The table below lists the electron affinity, ionisation energy and minimum direct gap of 12 films with (100) faces, as calculated with PBEsol in VASP. The crystal structures had been relaxed beforehand with another method, PBE.

```
crystal          crystal structure    film  electron affinity (eV)  ionisation energy (eV)  minimum direct gap (eV)
Al2O3(100)                    C2/m  11.6 Å                    2.82                    6.99                    4.287
HfTiO4(100)                 Pmn2_1   3.9 Å                    3.41                    7.62                    4.216
SrHfO3(100)                 I4/mcm  11.6 Å                    2.23                    6.01                    3.792
LiSiNO(100)                 Pca2_1   7.9 Å                    2.56                    6.04                    3.505
Na3HF2(100)                   C2/m   5.0 Å                    1.05                    4.26                    3.421
Sr2MgB2O6(100)                C2/m   4.0 Å                    1.46                    4.13                    2.666
Zn4CdTe5(100)                I-4m2   8.9 Å                    3.71                    5.24                    1.534
Lu2Si3N4O3(100)            P-42_1m  11.4 Å                    3.38                    4.79                    1.409
AlGa2SbAs2(100)              I-4m2   8.4 Å                    4.06                    4.81                    0.753
As2Te3(100)                   C2/m   7.0 Å                    4.33                    4.87                    0.723
Al3AsP2(100)                 I-4m2   5.9 Å                    5.18                    5.52                    0.514
Mg6SiGeSn(100)                Imm2   9.2 Å                    3.45                    3.83                    0.374
```

Looking down the column for electron affinity, we find the largest value for Al3AsP2(100) (5.18 eV) and the smallest for Na3HF2(100) (1.05 eV). Crystals with a larger electron affinity mostly have a smaller minimum direct gap. An exception is Al2O3(100): its electron affinity is larger than that of Na3HF2(100) (2.82 eV against 1.05 eV), yet its minimum direct gap is larger (4.287 eV against 3.421 eV). The electron affinity of HfTiO4(100) (3.41 eV) is close to that of Mg6SiGeSn(100) (3.45 eV). Their minimum direct gap, however, differs clearly: 4.216 eV against 0.374 eV.